# Calculated surface energy, work function and density of states near the Fermi level of films with (001) faces

Calculations with PBE in VASP were carried out for 10 films with (001) faces, and the resulting surface energy, work function and density of states near the Fermi level are collected below.

| crystal | crystal structure | film | surface energy (J/m²) | work function (eV) | DOS within 0.2 eV of the Fermi level (states/eV per atom) |
|---|---|---|---|---|---|
| PdPtTe2(001) | C2/m | 20.3 Å | 0.577 | 4.8 | 0.56 |
| Fe(001) | bcc | 18.5 Å | 2.516 | 3.9 | 1.06 |
| In(001) | bcc | 17.2 Å | 0.358 | 3.6 | 0.49 |
| Mg2Ag5(001) | C2/m | 6.6 Å | 0.974 | 4.0 | 0.33 |
| Cu4Pt(001) | Immm | 19.7 Å | 1.634 | 4.4 | 0.39 |
| AuSb2(001) | Pa-3 | 13.6 Å | 0.330 | 4.4 | 0.40 |
| NbWMo(001) | Cmcm | 4.6 Å | 2.701 | 4.4 | 1.14 |
| Pd(001) | fcc | 11.6 Å | 1.525 | 5.1 | 2.21 |
| Nb(001) | bcc | 21.5 Å | 2.292 | 3.6 | 1.35 |
| AlCu(001) | Pmmn | 20.7 Å | 1.260 | 4.1 | 0.32 |

A clear connection between the work function and the density of states near the Fermi level is not apparent in these data.